**Computed lattice parameter a and bulk modulus across crystals with the cubic perovskite structure**

This table covers 11 crystals with the cubic perovskite structure. Their lattice parameter a and bulk modulus come from PBE calculations run in GPAW.

```
crystal  a (Å)  bulk modulus (GPa)
MoPbO3   4.018               186.0
SrNbO3   4.056               174.0
NbPbO3   4.076               178.5
SrHfO3   4.156               162.7
KMnF3    4.250                63.1
RbMnF3   4.298                62.0
CsHgCl3  5.398                28.4
RbHgBr3  5.649                23.6
CsPbCl3  5.721                22.3
CsPbBr3  6.006                18.7
CsPbI3   6.405                14.9
```

The lattice parameter a ranges from 4.018 Å for MoPbO3 to 6.405 Å for CsPbI3. Crystals with a larger lattice parameter a mostly have a lower bulk modulus. The tendency fails for NbPbO3 and SrNbO3. Although NbPbO3 has the larger lattice parameter a, 4.076 Å against 4.056 Å, its bulk modulus of 178.5 GPa is higher than the 174.0 GPa of SrNbO3. Replacing one element by the next heavier one in its group raises the lattice parameter a each time: CsPbCl3 5.721 Å, CsPbBr3 6.006 Å, CsPbI3 6.405 Å.